Selenium vacancies compared by maximum shift of a host atom and gap between filled and empty levels

The table below lists the maximum shift of a host atom and gap between filled and empty levels of 6 selenium vacancies, calculated with PBEsol in the unnamed plane-wave code.

```
crystal      crystal structure                                      defect  max. shift of a host atom (Å)  gap between filled and empty levels (eV)
Pb2SeS                    R-3m                Se vacancy, cell of 51 atoms                          0.097                                      0.17
GaInTeSe                     –         Se vacancy, sheet, cell of 35 atoms                          0.259                                      0.26
TaCu3Se4                 P-43m                Se vacancy, cell of 31 atoms                          0.334                                      1.29
MgZn4Se4S                  R3m  Se vacancy (site 1 of 4), cell of 29 atoms                          0.374                                      1.30
MgCdSeS                   P3m1                Se vacancy, cell of 35 atoms                          0.891                                      1.56
Cd3HgTe2SeS                 Cm                Se vacancy, cell of 31 atoms                          1.977                                      0.66
```

As a general tendency, a larger maximum shift of a host atom goes with a larger gap between filled and empty levels in this table. Compare the Se vacancy in Cd3HgTe2SeS with the Se vacancy in MgZn4Se4S. The maximum shift of a host atom of the Se vacancy in Cd3HgTe2SeS is larger (1.977 Å against 0.374 Å), yet its gap between filled and empty levels (0.66 eV) is smaller than that of the Se vacancy in MgZn4Se4S (1.30 eV). Gap between filled and empty levels ranges from 0.17 eV for the Se vacancy in Pb2SeS up to 1.56 eV for the Se vacancy in MgCdSeS.